## Films that contain tungsten: mean nearest-neighbour distance and surface energy from calculation

For 11 films that contain tungsten, the mean nearest-neighbour distance and surface energy were computed with SevenNet-l3i5 in SevenNet, and the results appear in the table.

```
crystal        crystal structure    film  mean nearest-neighbour distance (Å)  surface energy (J/m²)
WMoN(110)                 I4_1md   4.5 Å                                 1.99                   2.31
ZrWN2(11-20)               P-6m2   5.5 Å                                 2.05                   0.63
W2B(101)                  I4/mcm   3.6 Å                                 2.12                   3.90
WC(11-20)                WC type   7.3 Å                                 2.13                   4.99
HfW5N6(10-10)              P-31m  13.0 Å                                 2.14                   2.02
WP(001)                     Pnma   9.4 Å                                 2.43                   1.72
CrWSi4(100)                 C2/m   7.7 Å                                 2.55                   1.57
WSi2(110)                 I4/mmm   4.5 Å                                 2.62                   1.35
TiW2(001)                   Fmmm  13.3 Å                                 2.68                   2.95
AgW2(11-20)            CdI2 type   6.9 Å                                 2.69                   2.69
PtW(001)                    Pmma   5.0 Å                                 2.69                   1.50
```

Among these crystals, WC(11-20) had the highest surface energy, at 4.99 J/m², and ZrWN2(11-20) the lowest, at 0.63 J/m². No clear link between the mean nearest-neighbour distance and the surface energy emerged from these values. W2B(101) and HfW5N6(10-10) matched closely in mean nearest-neighbour distance, with 2.12 Å and 2.14 Å, while their surface energies of 3.90 J/m² and 2.02 J/m² were clearly apart.